Worked example: electron affinity, ionisation energy and minimum direct gap of films with (100) faces

We start from 16 films with (100) faces. For each of them the table gives the electron affinity, ionisation energy and minimum direct gap, calculated at the HSE06 level with VASP 6.6.1. The crystal structures had been relaxed with PBE before these calculations.

```
crystal        crystal structure                   film  electron affinity (eV)  ionisation energy (eV)  minimum direct gap (eV)
PbSbBrO2(100)               I4mm                  7.9 Å                    3.39                     6.2                     2.78
Pb6SeS5(100)                C2/m                  6.4 Å                    4.13                     4.7                     0.94
Mg6SiGe2(100)               Immm                  9.1 Å                    3.22                     4.1                     0.85
HfTiO4(100)                 P2_1                 14.8 Å                    4.48                     8.3                     3.82
ZrHfO4(100)                 Cmmm                 10.3 Å                    3.87                     8.0                     4.24
Al2AsP(100)                P-4m2                 17.9 Å                    4.21                     5.9                     2.08
GeSnO4(100)              P-42_1m                  9.3 Å                    6.18                     9.3                     3.09
YTaO4(100)                 I-4m2                  8.0 Å                    2.61                     7.6                     5.45
Si3GeSn2(100)               Imm2        4.2 Å, H-capped                    3.19                     5.3                     2.06
TiO2(100)                      –  9 Å, O at the surface                    4.81                     8.7                     3.91
Al3SbAs2(100)              I-4m2                  6.3 Å                    4.86                     5.4                     0.92
ScAlO3(100)                 C2/m                 12.5 Å                    1.53                     7.6                     6.26
Na5Br4Cl(100)             I4/mmm                  8.4 Å                    2.07                     6.9                     4.78
Si2Sn(100)                  C2/m       18.5 Å, H-capped                    3.64                     4.8                     1.13
Sn2SeS(100)               Pmn2_1                  4.1 Å                    3.88                     5.3                     1.60
Pb3SeS2(100)                C2/m                 12.9 Å                    3.42                     5.0                     1.58
```

Compare the minimum direct gap with the ionisation energy: where one is larger, the other is usually higher too. The tendency does not hold for YTaO4(100) and GeSnO4(100). The minimum direct gap of YTaO4(100) is larger, 5.45 eV against 3.09 eV, but its ionisation energy, 7.6 eV, is lower than that of GeSnO4(100), 9.3 eV. Split the table into the 7 crystals that contain oxygen and the rest. The mean ionisation energy is 8.0 eV in the first group and 5.3 eV in the second.